**Crystals of space group R-3m that contain tin and their mean nearest-neighbour distance and density of states near the Fermi level**

The table below lists mean nearest-neighbour distance and density of states near the Fermi level for 8 crystals of space group R-3m that contain tin. All values were calculated with PBEsol in VASP.

| crystal | mean nearest-neighbour distance (Å) | DOS within 0.2 eV of the Fermi level (states/eV per atom) |
|---|---|---|
| AgSn2As2 | 2.74 | 0.4 |
| Au3Pd3Sn2 | 2.74 | 0.4 |
| CuSn | 2.73 | 0.4 |
| Cd4SnS5 | 2.72 | 0.1 |
| Ni4CuAuSn2 | 2.54 | 0.5 |
| Co3Sn2Te2 | 2.53 | 0.8 |
| Co3Sn2Se2 | 2.38 | 0.6 |
| Co3Sn2S2 | 2.28 | 0.5 |

Crystals with a higher density of states near the Fermi level mostly have a smaller mean nearest-neighbour distance. It is a tendency, not a strict rule. AgSn2As2 is one case that doesn't fit. Its density of states near the Fermi level of 0.4 states/eV per atom is higher than the 0.1 states/eV per atom of Cd4SnS5. Its mean nearest-neighbour distance of 2.74 Å is larger than the 2.72 Å of Cd4SnS5. The series Co3Sn2S2 2.28 Å, Co3Sn2Se2 2.38 Å, Co3Sn2Te2 2.53 Å changes only one element, down the periodic table. The mean nearest-neighbour distance rises throughout.